Listed below are 14 crystals of space group Pm together with their Young's modulus, bulk modulus and volume per atom. The values come from SevenNet-l3i5 calculations performed in SevenNet.

| crystal | Young's modulus (GPa) | bulk modulus (GPa) | volume per atom (Å³) |
|---|---|---|---|
| Ti4W3MoSi8 | 180 | 191 | 14.51 |
| Mg2ZnAl2Si3N8 | 242 | 175 | 10.79 |
| PdRu3Si3Ge | 163 | 172 | 14.31 |
| HfVNiPt5Si8 | 107 | 159 | 15.08 |
| Ti4Ni4SiGe3 | 154 | 159 | 13.83 |
| Ni6Pd2Si3Ge | 101 | 151 | 12.25 |
| Ti2NiPt3Si2 | 91 | 143 | 15.27 |
| MgCd3Sn2O8 | 121 | 135 | 12.76 |
| ZrHfTi2Si8 | 184 | 132 | 15.50 |
| PdPt3Ge4 | 71 | 129 | 16.88 |
| ZrSi3Ge2C2 | 70 | 116 | 16.53 |
| Ni3PtSi2Pb2 | 71 | 85 | 16.62 |
| Zn3CdSO3 | 71 | 80 | 15.54 |
| Zn2Pb2Se3S | 35 | 41 | 27.34 |

The bulk modulus is highest for Ti4W3MoSi8 and lowest for Zn2Pb2Se3S, with values of 191 GPa and 41 GPa respectively. The Young's moduli and bulk moduli broadly follow each other: where the Young's modulus is higher, the bulk modulus is mostly higher too. One departure concerns ZrHfTi2Si8 and HfVNiPt5Si8. The Young's modulus is 184 GPa for ZrHfTi2Si8 and 107 GPa for HfVNiPt5Si8, while the bulk modulus is 132 GPa and 159 GPa respectively, so the bulk modulus of ZrHfTi2Si8 is lower despite the higher Young's modulus. For the 10 entries that contain silicon, the bulk modulus averages 148 GPa. The corresponding mean for the other entries is 96 GPa.